For 14 films with (110) faces we calculated the mean nearest-neighbour distance and surface energy with rigid-ion Morse, running LAMMPS, and the results are summarised below.

```
crystal,crystal structure,film,mean nearest-neighbour distance (Å),surface energy (J/m²)
Sc2Si2O7(110),C2/m,10.2 Å,1.691,1.15
ZrSiO4(110),I4_1/amd,7.0 Å,1.695,2.28
SnSiO4(110),I4_1/amd,7.0 Å,1.695,2.15
GeO2(110),rutile,9.4 Å,1.828,1.97
ZnO(110),zinc blende,8.1 Å,1.924,1.29
ZrTiO4(110),C2/m,10.9 Å,1.929,1.52
SnO2(110),rutile,6.7 Å,1.982,1.83
NiO(110),rock salt,5.8 Å,2.016,2.05
ZrO2(110),P2_1/c,7.3 Å,2.085,2.35
Mg3Zn2O5(110),I4/mmm,8.6 Å,2.088,1.06
MgZnO2(110),P4/mmm,8.5 Å,2.092,1.05
MgO(110),rock salt,22.5 Å,2.097,2.02
Sr2SnO4(110),Cmce,5.2 Å,2.127,1.34
CaO(110),rock salt,13.3 Å,2.362,1.47
```

The values give no clear sign that mean nearest-neighbour distance and surface energy are connected in this set. At the top end, CaO(110) reaches a mean nearest-neighbour distance of 2.362 Å, and at the bottom end Sc2Si2O7(110) has 1.691 Å.